**Results for crystals of space group Ima2: bulk modulus, Young's modulus, density and volume per atom**

Calculated values of bulk modulus, Young's modulus, density and volume per atom follow for 8 crystals of space group Ima2. Method: PET-MAD-S 1.6. Program: UPET.

```
crystal      bulk modulus (GPa)  Young's modulus (GPa)  density (g/cm³)  volume per atom (Å³)
GaInSb2                   44.09                     60            5.559                 31.97
AlGa2InSb4                46.55                     63            5.219                 30.56
AlIn3SbAsP2               58.51                     71            4.812                 27.18
Al2AsP                    72.70                    109            3.058                 21.70
CdCuGe                    88.98                     58            8.191                 16.80
GaBP2                    113.61                    197            3.765                 15.71
W5Si2Ge                  249.53                    325           15.027                 14.48
B2PN                     225.12                    377            3.124                  8.85
```

The lowest Young's modulus is that of CdCuGe, 58 GPa. The highest is that of B2PN, 377 GPa. A larger volume per atom tends to go with a lower Young's modulus, though not in every case.

AlGa2InSb4 goes against this. Its volume per atom is larger than that of CdCuGe (30.56 Å³ against 16.80 Å³), yet its Young's modulus is higher (63 GPa against 58 GPa). The 3 crystals that contain indium have a mean Young's modulus of 65 GPa. The others average 213 GPa.